We calculated the density and mean nearest-neighbour distance of 12 crystals of three elements with PET-OMAD-S+D3(BJ) as implemented in UPET, and the table that follows reports the values obtained. The mean atomic mass in the table is not a result of the calculations but follows directly from the chemical formula.

```
crystal	mean atomic mass (u)	density (g/cm³)	mean nearest-neighbour distance (Å)
Sr2ZnN2 (I4/mmm)	53.73	4.99	2.0848
Bi2SeO2 (I4/mmm)	105.79	10.01	2.4808
Mg2SeS (Ima2)	39.91	2.82	2.4544
Sc3InN4 (R-3m)	38.21	5.66	2.2257
GeSn2N4 (P2_1/m)	52.30	5.82	1.9148
Al2InN3 (Cm)	35.13	4.96	1.9214
LiAsF6 (R-3)	24.48	3.52	1.8094
Al3In2As5 (R3m)	68.52	4.70	2.4776
Co2SiGe (P2_1)	54.65	8.35	2.3060
Cd3Te2S (Imm2)	104.08	5.83	2.5927
Ga2In3As5 (Imm2)	85.85	5.68	2.4857
W2SeS3 (Cm)	90.47	8.81	2.4081
```

Within the table, Cd3Te2S has the largest mean nearest-neighbour distance, at 2.5927 Å, while LiAsF6 has the smallest, at 1.8094 Å. As a rule, though not without exceptions, the crystals with a larger mean nearest-neighbour distance are also those with a higher mean atomic mass.

An exception to the trend appears when Mg2SeS is compared with Sr2ZnN2. The mean nearest-neighbour distance of Mg2SeS, 2.4544 Å, is larger than that of Sr2ZnN2, 2.0848 Å, and still its mean atomic mass is lower, 39.91 u against 53.73 u. Although the mean nearest-neighbour distance is almost identical for Mg2SeS (2.4544 Å) and Ga2In3As5 (2.4857 Å), their mean atomic mass differs markedly, at 39.91 u against 85.85 u.